# Calculated substitution energy, distance to the site's neighbours and change in volume per atom of niobium-doped crystals

The substitution energy, distance to the site's neighbours and change in volume per atom shown below were not measured but calculated, with PET-MAD-S 1.6 in UPET 0.3.1, for 9 niobium-doped crystals.

```
crystal     crystal structure                                                               defect  substitution energy (eV)  mean distance to neighbours (Å)  change in volume (%)
LaSbTe                   Cmme  Nb-doped, +0.8% biaxial strain in the (110) plane, cell of 24 atoms                      3.38                           3.2298                  −0.6
ScIr2             cubic Laves                                           Nb-doped, cell of 24 atoms                      1.60                           3.0596                  −0.4
Sc3Ta3Cd2               P-4m2                                           Nb-doped, cell of 32 atoms                     −0.06                           3.0009                   0.1
Hf3TiAl2C2               P3m1                                           Nb-doped, cell of 32 atoms                      0.20                           2.2020                   0.1
TaMoN                  P4/nmm                                           Nb-doped, cell of 24 atoms                     −0.11                           2.2390                   0.1
WN                    WC type                                           Nb-doped, cell of 36 atoms                     −2.29                           2.2208                   0.4
W                         bcc                                           Nb-doped, cell of 32 atoms                     −0.19                           2.7635                   0.4
MoP                   WC type                                           Nb-doped, cell of 36 atoms                     −0.66                           2.4798                   0.5
WSi4C5                    R3m                                           Nb-doped, cell of 40 atoms                     −0.89                           2.1149                   0.7
```

Reading down the column, we find that the distance to the site's neighbours is largest for Nb-doped LaSbTe, at 3.2298 Å, and smallest for Nb-doped WSi4C5, at 2.1149 Å. The change in volume per atom and the distance to the site's neighbours generally move in opposite directions here: where the change in volume per atom is larger, the distance to the site's neighbours is usually smaller. The comparison of Nb-doped MoP with Nb-doped Hf3TiAl2C2 goes against the trend. Although Nb-doped MoP has the larger change in volume per atom of the two, 0.5 % rather than 0.1 %, its distance to the site's neighbours is larger: 2.4798 Å against 2.2020 Å. The defect energies shown are for neutral defects, with atoms exchanged with the pure elements.